Table of maximum zone-centre phonon frequency without LO shift, minimum optical phonon frequency, density and volume per atom for crystals of space group Imm2 that contain selenium

This table lists the maximum zone-centre phonon frequency without LO shift, minimum optical phonon frequency, density and volume per atom of 11 crystals of space group Imm2 that contain selenium, which I calculated with PBEsol in VASP.

```
crystal       max. phonon at Γ, no LO shift (cm⁻¹)  min. optical phonon at Γ (cm⁻¹)  density (g/cm³)  volume per atom (Å³)
BaSrSn2Se6                                     203                            -61.0            5.460                28.471
Sn2Pb3Te3Se2                                   135                            -60.6            7.617                30.517
Hg5TeSe2S2                                     245                             13.4            7.849                28.615
Cd2Hg3Te3Se2                                   170                             18.4            7.080                32.072
Zn2HgTe2Se                                     195                             28.8            6.542                28.155
Zn2HgSe3                                       223                             33.5            6.454                24.369
MgCd4Se4S                                      328                             34.9            5.048                27.035
MgCd2Se3                                       277                             40.4            4.892                27.500
Zn2CdSe2S                                      284                             49.8            5.184                23.124
Cu2GeSe3                                       264                             51.2            5.697                21.213
In2Se2S                                        331                             53.7            5.036                27.671
```

The minimum optical phonon frequency ranges from -61.0 cm⁻¹ for BaSrSn2Se6 up to 53.7 cm⁻¹ for In2Se2S. Crystals with a higher minimum optical phonon frequency mostly have a higher maximum zone-centre phonon frequency without LO shift as well. This does not hold for Cu2GeSe3 and MgCd4Se4S: Cu2GeSe3 has the higher minimum optical phonon frequency of the two, 51.2 cm⁻¹ against 34.9 cm⁻¹, and still the lower maximum zone-centre phonon frequency without LO shift, 264 cm⁻¹ against 328 cm⁻¹. In this table, a negative frequency stands for an imaginary one. An imaginary frequency means that the structure is not stable in this form.